Listed here are 10 crystals that contain tin together with their formation energy, Poisson's ratio and volume per atom, each calculated with SevenNet-0+D3(BJ) in SevenNet.

```
crystal,structure,formation energy (eV/atom),Poisson's ratio,volume per atom (Å³)
SiGeSn2O8,Pmmm,-1.8809,0.29,10.648
HfSi2SnO8,I-4m2,-2.7517,0.30,10.894
Zr2SiSnO8,Cmm2,-2.7312,0.31,11.528
Mg4Hf2SiSnN8,P1,-1.1645,0.32,13.020
Sc2Cd3SnO8,Cm,-2.0500,0.39,14.074
Sr2SnPbO6,C2/m,-2.1114,0.33,14.338
ZnSn7O8,Cm,-1.3564,0.24,16.850
ZrSnS4,P2/m,-1.0813,0.28,21.835
Sn3Se4S2,P-1,-0.4568,0.31,24.134
CsSnI3,cubic perovskite,-1.2471,0.30,46.709
```

The Poisson's ratio ranges from 0.24 for ZnSn7O8 to 0.39 for Sc2Cd3SnO8. Within this set, the Poisson's ratio shows no evident dependence on the formation energy.